Calculations with MACE-MPA-0, run in MACE 0.3.16, supplied the elastic constant C13 and shear modulus of the 6 crystals of space group P-42m that contain nitrogen collected in the table below.

```
crystal     C13 (GPa)  shear modulus (GPa)
AlGaB2N4        168.5                137.2
ScAl2GaN4       140.6                 84.4
AlIn6BN8        110.1                 57.6
AlGaIn2N4       106.3                 63.2
Sc2Ga5InN8      102.5                 59.7
ScIn6BN8        100.3                 48.7
```

There is a general trend linking the two properties. Crystals whose elastic constant C13 is higher mostly have a shear modulus that is higher too. AlIn6BN8 and AlGaIn2N4 go against the tendency: AlIn6BN8 has the higher elastic constant C13 of the two (110.1 GPa against 106.3 GPa), while its shear modulus is lower (57.6 GPa against 63.2 GPa). ScIn6BN8 has the lowest shear modulus in the table (48.7 GPa), and AlGaB2N4 the highest (137.2 GPa).